Band gap and surface energy of films that contain tellurium: calculated values

The table below gives the band gap and surface energy of 10 films that contain tellurium, calculated with PBE in Quantum ESPRESSO 7.5.

| crystal | crystal structure | film | band gap (eV) | surface energy (J/m²) |
|---|---|---|---|---|
| LiInTe2(110) | I-42d | 9.2 Å | 1.7 | 0.278 |
| TlMo3Te3(0001) | P6_3/m | 4.6 Å | 0.0 | 0.747 |
| BeCdHgTe3(11-20) | P3m1 | 4.5 Å | 1.9 | 0.080 |
| BeTe(11-20) | wurtzite | 8.0 Å | 2.4 | 0.365 |
| ZrWTe8(100) | P422 | 13.2 Å | 0.0 | 0.149 |
| Hg5Te2Se2S(11-20) | R3m | 4.5 Å | 1.2 | 0.057 |
| CuBiTeSe(010) | Pmc2_1 | 4.4 Å | 0.8 | 0.112 |
| Cd4HgTe5(100) | Imm2 | 9.4 Å | 1.2 | 0.178 |
| ZnCdTe2(11-20) | P3m1 | 6.8 Å | 1.9 | 0.178 |
| Ge4SnTe4S(11-20) | R3m | 6.3 Å | 0.7 | 0.323 |

Across these crystals, the surface energy and the band gap vary without any clear relation to each other. Averaged over the 3 crystals that contain cadmium, the band gap is 1.7 eV. For the remaining crystals it is 1.0 eV.